# Table of density, volume per atom and formation energy: crystals of two elements

For 10 crystals of two elements we calculated the density, volume per atom and formation energy with SevenNet-l3i5 in SevenNet. The values are set out in the following table. Mean atomic mass is included for reference. It is set by the formula and is not a calculated quantity.

| crystal | structure | density (g/cm³) | volume per atom (Å³) | mean atomic mass (u) | formation energy (eV/atom) |
|---|---|---|---|---|---|
| Ga4C | R-3m | 4.931 | 19.59 | 58.18 | 0.20 |
| ZrO2 | rutile | 5.116 | 13.33 | 41.07 | −3.29 |
| CoTe | NiAs type | 8.829 | 17.54 | 93.27 | −0.10 |
| Pd2Pt | P-3m1 | 14.543 | 15.53 | 135.97 | −0.02 |
| BP | wurtzite | 2.952 | 11.75 | 20.89 | −0.42 |
| AuBi | P4/mmm | 13.782 | 24.45 | 202.97 | 0.06 |
| TiS2 | rutile | 3.108 | 19.95 | 37.33 | −1.17 |
| TeO2 | rutile | 5.972 | 14.79 | 53.20 | −0.81 |
| SiSn3 | P3m1 | 5.003 | 31.88 | 96.05 | 0.12 |
| AlNi3 | Cu3Au type | 7.494 | 11.25 | 50.77 | −0.46 |

For formation energy, the extremes are Ga4C at 0.20 eV/atom and ZrO2 at −3.29 eV/atom, the former being the highest and the latter the lowest in the table. A higher mean atomic mass tends to go with a higher formation energy, although not in every case. Pd2Pt and Ga4C are an exception: the mean atomic mass of Pd2Pt is higher (135.97 u against 58.18 u), but its formation energy of −0.02 eV/atom is lower than that of Ga4C (0.20 eV/atom).